VASP 6.6.1 calculations with optB86b-vdW gave the band gaps of the 6 crystals of space group Pm set out in the table. Before these calculations, all structures were relaxed with LDA. Mean atomic masses are worked out from the formulae alone and are not part of the computed results.

```
crystal	band gap (eV)	mean atomic mass (u)
Si2GeN4	3.875	26.40
HfSi4GeN8	2.966	33.97
HfSi2N4	2.453	41.53
V2W3C2N3	0.000	71.94
Nb2W3C2N3	0.000	80.34
Ta2W3C2N3	0.000	97.95
```

Taken across the table, the crystals with the larger band gap mostly show the lower mean atomic mass.